Here are 18 crystals of space group R3m with their elastic constant C44, effective electron mass and shear modulus. The values come from PBEsol calculations run in the unnamed code.

| crystal | C44 (GPa) | electron mass (mₑ) | shear modulus (GPa) |
|---|---|---|---|
| AlGa4As5 | 37.5 | 0.04 | 42 |
| GaIn6P7 | 29.8 | 0.06 | 34 |
| Zn5Te4Se | 21.6 | 0.10 | 25 |
| AlGa2In2P5 | 35.9 | 0.10 | 41 |
| Mg4Zn3CdTe8 | 12.6 | 0.11 | 15 |
| Al2GaIn2N5 | 64.2 | 0.12 | 78 |
| Zn5Cd2S7 | 23.0 | 0.16 | 28 |
| MgZn4O5 | 34.9 | 0.17 | 41 |
| AlGaIn2Cd2O8 | 24.4 | 0.18 | 38 |
| Mg2Be2TeSe3 | 16.5 | 0.20 | 22 |
| ZrHf2N4 | 81.4 | 0.24 | 91 |
| Tl3SbSe3 | 8.7 | 0.27 | 9 |
| Mg3CdSiSnO8 | 60.7 | 0.29 | 63 |
| ZnBe3SeS3 | 44.1 | 0.38 | 50 |
| ZrHfSn2O6 | 43.1 | 0.40 | 50 |
| Ga3B2P5 | 60.9 | 0.42 | 69 |
| Zr2CoAuSn2 | 71.5 | 1.16 | 66 |
| ZrTiSn2O6 | 29.9 | 1.30 | 42 |

The highest shear modulus belongs to ZrHf2N4 (91 GPa), the lowest to Tl3SbSe3 (9 GPa). There is a rough trend. A higher shear modulus usually comes with a higher elastic constant C44. Compare ZrTiSn2O6 and AlGa2In2P5: ZrTiSn2O6 has a shear modulus of 42 GPa and AlGa2In2P5 one of 41 GPa, so ZrTiSn2O6 has the higher shear modulus. Its elastic constant C44 is lower, though: 29.9 GPa for ZrTiSn2O6, 35.9 GPa for AlGa2In2P5. The 3 crystals that contain tellurium have a mean shear modulus of 21 GPa, the others one of 49 GPa.